**Computed band gap and electronic permittivity of crystals that contain iodine**

This table holds band gap and electronic permittivity of 6 crystals that contain iodine. None of it is measured. I calculated everything with LDA in Quantum ESPRESSO. The geometries come from an earlier PBE relaxation. Unlike the other columns, the mean atomic mass needs no calculation. The formula gives it.

| crystal | structure | band gap (eV) | mean atomic mass (u) | electronic relative permittivity |
|---|---|---|---|---|
| Cs2HgPdI3Cl3 | Fmm2 | 1.3 | 106 | 5.271 |
| CaHI | P6_3/mmc | 2.5 | 56 | 5.198 |
| BaIF | P4/nmm | 3.9 | 94 | 3.686 |
| RbIO3 | R3m | 2.7 | 52 | 3.462 |
| Ba2IBrF2 | P4mm | 4.2 | 87 | 3.444 |
| LiI | wurtzite | 4.1 | 67 | 3.211 |

The band gap and the electronic permittivity tend to move in opposite directions here. BaIF and RbIO3 go against this. BaIF has the larger band gap (3.9 eV against 2.7 eV), yet its electronic permittivity is higher: 3.686 against 3.462. The band gap is largest for Ba2IBrF2, with 4.2 eV, and smallest for Cs2HgPdI3Cl3, with 1.3 eV.

I expect the LDA band gaps to be on the small side compared with measurement.